Calculated maximum shift of a host atom and maximum gap near the Fermi level for a set of cadmium interstitials in crystals that contain oxygen

This screening covered 6 cadmium interstitials in crystals that contain oxygen. Their maximum shift of a host atom and maximum gap near the Fermi level were computed with PBEsol in VASP and are collected in the table.

| crystal | crystal structure | defect | max. shift of a host atom (Å) | max. gap near the Fermi level (eV) |
|---|---|---|---|---|
| ScInCdO4 | R3m | Cd interstitial, cell of 29 atoms | 0.18 | 0.7 |
| ZnCdGe2O6 | R3 | Cd interstitial, cell of 41 atoms | 0.43 | 1.3 |
| In2CdO4 | spinel | Cd interstitial, cell of 29 atoms | 1.67 | 0.4 |
| ZnIn4CdO8 | F-43m | Cd interstitial, cell of 29 atoms | 1.67 | 0.5 |
| Mg2ZnCdO4 | Pm | Cd interstitial, cell of 33 atoms | 1.72 | 0.8 |
| Mg4ZnCdO6 | Cm | Cd interstitial, cell of 37 atoms | 2.13 | 1.0 |

Across the table, the maximum shift of a host atom does not follow the maximum gap near the Fermi level in any obvious way. At the two ends of the maximum shift of a host atom range stand the Cd interstitial in Mg4ZnCdO6, at the top with 2.13 Å, and the Cd interstitial in ScInCdO4, at the bottom with 0.18 Å.